## Crystals of space group P3m1 compared by formation energy, mean nearest-neighbour distance and minimum direct gap

Here we compare 14 crystals of space group P3m1. We calculate their formation energy, mean nearest-neighbour distance and minimum direct gap with LDA, using VASP 6.6.1. The mean atomic mass does not come from the calculations. It follows from the formula.

| crystal | formation energy (eV/atom) | mean atomic mass (u) | mean nearest-neighbour distance (Å) | minimum direct gap (eV) |
|---|---|---|---|---|
| AlB2N3 | -1.2979 | 15.10 | 1.60 | 4.08 |
| Ga2InBN4 | -0.4513 | 40.14 | 1.81 | 1.06 |
| Si7GeC8 | -0.1797 | 22.83 | 1.88 | 2.84 |
| ScAl2GaN4 | -1.4964 | 28.08 | 1.92 | 2.90 |
| MgZn3O4 | -2.0413 | 35.56 | 1.95 | 1.21 |
| YGa5N6 | -0.8699 | 43.46 | 1.95 | 1.80 |
| Al2CS | -0.5107 | 24.51 | 2.02 | 2.34 |
| MgZrN2 | -1.6368 | 35.89 | 2.06 | 2.91 |
| HfCdN2 | -1.0882 | 79.73 | 2.15 | 1.29 |
| MgZn2S3 | -1.0858 | 41.87 | 2.31 | 2.29 |
| La3YO6 | -3.8204 | 60.16 | 2.34 | 3.81 |
| Al6As5P | -0.4851 | 47.29 | 2.42 | 1.99 |
| Mg6SeS5 | -1.4674 | 32.09 | 2.43 | 2.68 |
| Cd5HgTe6 | -0.3194 | 127.35 | 2.78 | 0.23 |

Crystals with a higher mean atomic mass mostly have a larger mean nearest-neighbour distance as well. The tendency fails for Ga2InBN4 against Al2CS: the mean atomic mass of Ga2InBN4 is higher (40.14 u versus 24.51 u), and still its mean nearest-neighbour distance is smaller (1.81 Å versus 2.02 Å). Cd5HgTe6 has the largest mean nearest-neighbour distance in the table, 2.78 Å, and AlB2N3 has the smallest mean nearest-neighbour distance, 1.60 Å.